### Density of states near the Fermi level, mean nearest-neighbour distance and surface energy of selected films with (11-20) faces

Calculated values of density of states near the Fermi level, mean nearest-neighbour distance and surface energy are tabulated for 12 films with (11-20) faces. The method is PBE and the program VASP.

```
crystal	crystal structure	film	DOS within 0.2 eV of the Fermi level (states/eV per atom)	mean nearest-neighbour distance (Å)	surface energy (J/m²)
NbVN2(11-20)	P-6m2	7.2 Å	0.7	2.032	2.769
TaN(11-20)	WC type	5.9 Å	0.6	2.119	3.003
MoN(11-20)	WC type	7.2 Å	0.7	2.122	1.898
PtAs2(11-20)	CdI2 type	7.2 Å	0.5	2.469	0.746
NiPt(11-20)	R-3m	6.8 Å	1.6	2.542	1.971
NiAuSn2(11-20)	P-3m1	10.4 Å	0.6	2.624	0.822
AlInSbAs(11-20)	R3m	7.9 Å	0.3	2.673	0.237
TiAl(11-20)	WC type	10.1 Å	0.8	2.751	1.465
GeSn2Pb(11-20)	P3m1	9.2 Å	0.4	2.763	0.299
HfGa(11-20)	WC type	10.9 Å	0.8	2.863	1.301
ZrTe(11-20)	WC type	15.2 Å	0.5	2.908	1.043
SrAu2(11-20)	P6/mmm	12.0 Å	0.3	2.947	0.687
```

At 3.003 J/m², the surface energy of TaN(11-20) is the highest in the table. That of AlInSbAs(11-20), 0.237 J/m², is the lowest. On the whole, the density of states near the Fermi level is higher where the surface energy is higher. TaN(11-20) and TiAl(11-20) go against this: TaN(11-20) has the higher surface energy (3.003 J/m² against 1.465 J/m²), yet its density of states near the Fermi level is lower (0.6 states/eV per atom against 0.8 states/eV per atom). Splitting the table, the 3 crystals that contain nitrogen average 2.557 J/m² in surface energy, while the others average 0.952 J/m².